# Calculated minimum direct gap, electron affinity and ionisation energy for films that contain oxygen

Listed here are 9 films that contain oxygen with their minimum direct gap, electron affinity and ionisation energy. These are calculated values, obtained with HSE06 in VASP, not measurements. The crystal structures were relaxed beforehand with PBE, a different method from the one used for the values here.

```
crystal         crystal structure                    film  minimum direct gap (eV)  electron affinity (eV)  ionisation energy (eV)
Ba2TiO4(001)               I4/mmm                  20.2 Å                      3.3                     1.0                   4.136
HfO2(001)                I4_1/amd                   7.9 Å                      5.4                     1.7                   6.948
Mg3ZnO4(110)               P4/mmm                   8.5 Å                      4.3                     2.1                   6.000
AlHO2(110)                   Pnma                   4.1 Å                      5.6                     2.2                   7.830
ZnBeO2(11-20)                P3m1                   8.9 Å                      4.1                     3.0                   7.106
Mg2ZnO3(001)                 Immm                   4.5 Å                      1.7                     3.1                   4.876
MgZnO2(11-20)                 R3m                   8.2 Å                      3.4                     3.3                   6.685
AlInCu2O4(010)               C2/m                   7.7 Å                      1.3                     4.1                   5.409
Si4SeO7(010)                    –  9 Å, Se at the surface                      1.7                     4.6                   6.319
```

The largest minimum direct gap in the table belongs to AlHO2(110) (5.6 eV). The smallest minimum direct gap belongs to AlInCu2O4(010) (1.3 eV). The ionisation energy and the minimum direct gap tend to go together here. Where the ionisation energy is higher, the minimum direct gap is mostly larger as well. One exception is MgZnO2(11-20). Its ionisation energy is higher than that of Mg3ZnO4(110) (6.685 eV against 6.000 eV), yet its minimum direct gap is smaller (3.4 eV against 4.3 eV).